Calculated minimum direct gaps of crystals of two elements

We calculated the minimum direct gaps of 9 crystals of two elements with WC, using FLEUR, and collect the results here. All calculations start from structures relaxed with LDA. The column with the mean atomic mass needs no calculation, since it follows from the formula.

```
crystal     structure  mean atomic mass (u)  minimum direct gap (eV)
FeAs2            Pnnm                 68.56                    0.490
Ta2O5          I4/mmm                 63.13                    1.670
TiO2         I4_1/amd                 26.62                    2.472
Na2S     antifluorite                 26.01                    2.601
K2S      antifluorite                 36.75                    2.824
SnF2         fluorite                 52.24                    3.286
ZrO2           P2_1/c                 41.07                    3.694
RbBr        CsCl type                 82.69                    4.502
BN           wurtzite                 12.41                    8.327
```

We see no clear trend linking the mean atomic mass to the minimum direct gap in this set. In this table, BN has the largest minimum direct gap, at 8.327 eV, and FeAs2 the smallest, at 0.490 eV.